For 6 point defects in crystals that contain nitrogen, the maximum gap near the Fermi level and distance to the site's neighbours given in the table were obtained from r2SCAN calculations performed with the unnamed plane-wave code.

| crystal | crystal structure | defect | max. gap near the Fermi level (eV) | mean distance to neighbours (Å) |
|---|---|---|---|---|
| Y2C3N6 | C2/m | 8.33% As | 2.375 | 1.7910 |
| BN | wurtzite | F-doped, cell of 72 atoms | 3.240 | 1.8375 |
| Ge3N4 | P6_3/m | 6.25% O | 2.029 | 1.9105 |
| Ga3InN4 | P6_3mc | Zn-doped, cell of 32 atoms | 1.361 | 2.0158 |
| Sc4In3N7 | C2/m | 8.33% Pb | 1.125 | 2.4095 |
| SiGe5N8 | Pm | Se-doped, cell of 28 atoms | 1.485 | 2.4756 |

- In general, a larger distance to the site's neighbours goes along with a smaller maximum gap near the Fermi level in this set.
- This trend does not hold for every pair, however. Of F-doped BN and Y2C3N6 with 8.33% As, F-doped BN has the larger distance to the site's neighbours (1.8375 Å against 1.7910 Å), yet its maximum gap near the Fermi level (3.240 eV) is larger than that of Y2C3N6 with 8.33% As (2.375 eV).
- The largest distance to the site's neighbours in the table is found for Se-doped SiGe5N8, at 2.4756 Å, and the smallest for Y2C3N6 with 8.33% As, at 1.7910 Å.